This table holds calculated density and maximum zone-centre phonon frequency without LO shift for 11 crystals of four elements. I ran the calculations in UPET at the PET-OMAD-S level. Whether all of these crystals can actually be made is not settled by calculations like these, and some exist only on paper.

| crystal | density (g/cm³) | max. phonon at Γ, no LO shift (cm⁻¹) |
|---|---|---|
| Sc4ZnAs4S (R3m) | 3.69 | 367 |
| Hf2TiMoSi4 (Pmmm) | 8.14 | 382 |
| ZrTa3Al2C2 (P3m1) | 10.03 | 672 |
| Ga4SbPN2 (I-42m) | 5.64 | 477 |
| Ba2GaPO6 (Pmm2) | 5.90 | 943 |
| Ta2NbSi2C5 (Imm2) | 9.43 | 743 |
| Al5InAs3N3 (P3m1) | 4.38 | 673 |
| ZrHf2TiSi4 (Pmm2) | 7.59 | 369 |
| Hg4TeSe2S (Amm2) | 7.92 | 232 |
| Cs2GaCuCl6 (P-3m1) | 3.84 | 270 |
| Li2MoSnO6 (R-3) | 5.13 | 823 |

No crystal here has a maximum zone-centre phonon frequency without LO shift above that of Ba2GaPO6 (943 cm⁻¹) or below that of Hg4TeSe2S (232 cm⁻¹). In these data the maximum zone-centre phonon frequency without LO shift shows no clear dependence on the density.